### A table of maximum shift of a host atom and defect formation energy for point defects in crystals that contain tellurium

Below are 11 point defects in crystals that contain tellurium with their maximum shift of a host atom and defect formation energy, each calculated with PET-MAD-S 1.6+D3(BJ) using UPET 0.3.1.

| crystal | crystal structure | defect | max. shift of a host atom (Å) | defect formation energy (eV) |
|---|---|---|---|---|
| ZnTe | Imm2 | Zn vacancy, −3% biaxial strain in the (110) plane, cell of 31 atoms | 0.21 | 1.311 |
| BiSb3Te5Se | R3m | Te-on-Sb antisite (site 1 of 3), cell of 30 atoms | 0.03 | 0.982 |
| CsRbTeSe4 | Cm | Te-on-Se antisite (site 1 of 2), cell of 28 atoms | 0.13 | 0.203 |
| ZnCdTe2 | P3m1 | Zn vacancy, cell of 35 atoms | 0.33 | 2.265 |
| Bi2Sb4Te9 | Cm | Te vacancy (site 1 of 9), cell of 29 atoms | 0.42 | 1.656 |
| MgZn6Te7 | R3m | Zn vacancy (site 5 of 6), cell of 41 atoms | 0.20 | 2.525 |
| GaTeCl | Pnnm | Te interstitial, cell of 25 atoms | 1.99 | 1.711 |
| BiSbTe3 | R3m | Te vacancy (next to 3 Sb), cell of 34 atoms | 0.15 | 1.627 |
| Mo4Te3SeS4 | Pm | Se-on-Te antisite (site 3 of 3), cell of 24 atoms | 0.07 | -0.680 |
| B2Te5 | I4/m | Cu interstitial, cell of 29 atoms | 0.04 | 0.300 |
| Mo4Te3S5 | Cm | Te-on-S antisite (site 5 of 5), cell of 24 atoms | 0.23 | 1.156 |

As a rule, the defect formation energy is higher where the maximum shift of a host atom is larger, with some exceptions. Compare the Te vacancy in Bi2Sb4Te9 and the Zn vacancy in MgZn6Te7. The maximum shift of a host atom is larger for the Te vacancy in Bi2Sb4Te9 (0.42 Å against 0.20 Å), but the defect formation energy of the Te vacancy in Bi2Sb4Te9 is lower (1.656 eV against 2.525 eV), contrary to the trend.

All defects here are neutral. Their energies refer to atoms exchanged with the pure elements.